## Computed minimum direct gap, mean nearest-neighbour distance and surface energy for a set of films with (010) faces

This table collects the minimum direct gap, mean nearest-neighbour distance and surface energy of 12 films with (010) faces. The values come from LDA calculations carried out in CP2K 2026.2.

\begin{tabular}{lrrrrr}
\hline
crystal & crystal structure & film & minimum direct gap (eV) & mean nearest-neighbour distance (Å) & surface energy (J/m²) \\
\hline
YSc2N3(010) & Immm & 4.6 Å & 0.33 & 2.133 & 1.32 \\
AlIn2SbP2(010) & Imm2 & 8.6 Å & 0.69 & 2.497 & 0.74 \\
Ge2TeS(010) & Cm & 10.0 Å & 0.74 & 2.486 & 0.47 \\
ZnCdSe2(010) & Pmc2\_1 & 21.6 Å & 1.04 & 2.466 & 0.43 \\
AlGa2As3(010) & Imm2 & 18.1 Å & 1.22 & 2.423 & 0.79 \\
GeSnS2(010) & Cm & 3.9 Å & 1.42 & 2.476 & 0.30 \\
AlIn2P3(010) & Cc & 7.0 Å & 1.49 & 2.384 & 0.76 \\
SnSiO4(010) & Cmmm & 9.7 Å & 1.53 & 1.831 & 1.60 \\
AlGa2N3(010) & Immm & 8.3 Å & 1.64 & 2.041 & 1.30 \\
CdSiN2(010) & Pna2\_1 & 16.7 Å & 1.92 & 1.838 & 2.12 \\
Mg3Zn2O5(010) & Immm & 6.4 Å & 2.35 & 2.093 & 1.11 \\
TiO2(010) & Pbca & 4.6 Å & 3.42 & 1.812 & 1.09 \\
\hline
\end{tabular}

Where the minimum direct gap is larger, the mean nearest-neighbour distance is mostly smaller. GeSnS2(010) and YSc2N3(010) depart from this. GeSnS2(010) has the larger minimum direct gap (1.42 eV against 0.33 eV), yet its mean nearest-neighbour distance is larger (2.476 Å against 2.133 Å).